# Crystals that contain gallium compared by mean nearest-neighbour distance, density and effective electron mass

This table holds mean nearest-neighbour distance, density and effective electron mass for 15 crystals that contain gallium. The values come from PBE calculations in VASP 6.6.1.

```
crystal,mean nearest-neighbour distance (Å),density (g/cm³),electron mass (mₑ)
Sc2GaN3 (P3m1),2.04,4.1,0.25
GaInCu2O4 (Pnnm),1.92,6.1,0.45
ScAlGa6In4N12 (Cm),2.00,5.8,0.11
GaIn2P3 (Cm),2.47,4.4,0.06
Al2Ga2SiO8 (Cm),1.81,4.3,0.35
ScAlGaBN4 (Aem2),1.75,4.2,1.12
Ga7As5P2 (R3m),2.44,4.8,0.03
GaInP2 (Cm),2.44,4.3,0.07
AlGa2In2N5 (C222_1),2.01,5.9,0.10
AlGa2InS6 (R3),2.42,4.0,0.09
GaCuW2O8 (P2),1.90,7.8,1.62
GaInB2N4 (P3m1),1.69,5.6,0.31
AlGaSbP (Cm),2.47,4.1,0.12
AlGaIn2Se6 (Cm),2.56,5.2,0.15
Y2AlGaIn2N6 (Pm),2.23,6.6,0.16
```

The mean nearest-neighbour distance tends to be smaller where the effective electron mass is larger. One exception: AlGaIn2Se6 has a larger effective electron mass than AlGa2InS6 (0.15 mₑ against 0.09 mₑ), while its mean nearest-neighbour distance is larger (2.56 Å against 2.42 Å). The mean nearest-neighbour distance ranges from 1.69 Å for GaInB2N4 to 2.56 Å for AlGaIn2Se6.